**Mean nearest-neighbour distance and density: results for crystals that contain oxygen**

Calculations with HSE06+D3(BJ) in the unnamed plane-wave code gave mean nearest-neighbour distance and density for 19 crystals that contain oxygen, as tabulated below. Mean atomic mass is taken from the formula and is not an output of the calculations.

```
crystal,structure,mean nearest-neighbour distance (Å),mean atomic mass (u),density (g/cm³)
AlGaO3,Cmc2_1,1.821,28.94,4.97
V2O5,P2_1/m,1.670,25.98,3.88
ZnO,rock salt,2.118,40.69,7.11
In2O3,Cmc2_1,2.091,55.53,7.61
HC5SIO,P2_1/c,1.387,26.22,2.71
HfTiO6,Pm,1.755,40.29,6.32
SiGeO4,I4_1/a,1.656,27.45,4.17
SnO2,CdI2 type,2.076,50.24,6.43
CuO,P3_221,1.892,39.77,7.17
SO2,Aea2,1.432,21.35,1.96
Nb2SO3,Pm,2.093,44.31,5.23
CdO,rock salt,2.330,64.20,8.43
SiO2,CdI2 type,1.778,20.03,3.64
NbO2,Cm,1.984,41.63,5.86
NbSO,Pm,2.157,46.99,4.92
NiO2,P6_3mc,1.840,30.23,5.19
PH2C8OF3,P-1,1.298,13.47,1.84
NiO2,CdI2 type,1.840,30.23,5.18
H4C4NO,C2/c,1.114,8.21,1.47
```

The highest density in the table belongs to CdO at 8.43 g/cm³, the lowest to H4C4NO at 1.47 g/cm³. Mean atomic mass generally follows density: crystals whose density is higher mostly have a higher mean atomic mass. CuO and NbSO do not fit this pattern. Density is higher for CuO (7.17 g/cm³ against 4.92 g/cm³), while its mean atomic mass is lower (39.77 u against 46.99 u). Although the atoms of NbSO are heavier than those of CuO, NbSO is the less dense crystal. Its atoms take up more room, 15.8 Å³ against 9.2 Å³ per atom, and this outweighs the higher mass. Averaged over the 3 crystals that contain carbon, density is 2.01 g/cm³. Over the other crystals it is 5.50 g/cm³.